## Table of Poisson's ratio and minimum direct gap for a set of crystals that contain carbon

For 9 crystals that contain carbon, the Poisson's ratio and minimum direct gap have been calculated with PBEsol, using the unnamed plane-wave code. The results are collected in the table below.

| crystal | structure | Poisson's ratio | minimum direct gap (eV) |
|---|---|---|---|
| Si4SnC5 | I-4 | 0.1879 | 2.061 |
| ZrSi7C8 | Pm | 0.2579 | 1.728 |
| RbSeCF3 | P2_1/c | 0.3117 | 3.681 |
| Rb2PdC2 | P-3m1 | 0.3141 | 1.503 |
| Y2C3N6 | C2/m | 0.3167 | 2.551 |
| TiSi5C6 | P3m1 | 0.3213 | 1.478 |
| RbCOF3 | P2_1/c | 0.3334 | 6.358 |
| Mg2ZnC3N6 | C2/m | 0.3829 | 3.153 |
| TiC | zinc blende | 0.4083 | 0.353 |

No clear relation between Poisson's ratio and minimum direct gap is apparent in this table. Taking separately the 3 crystals that contain silicon, one obtains a mean Poisson's ratio of 0.2557. The other crystals give a mean of 0.3445.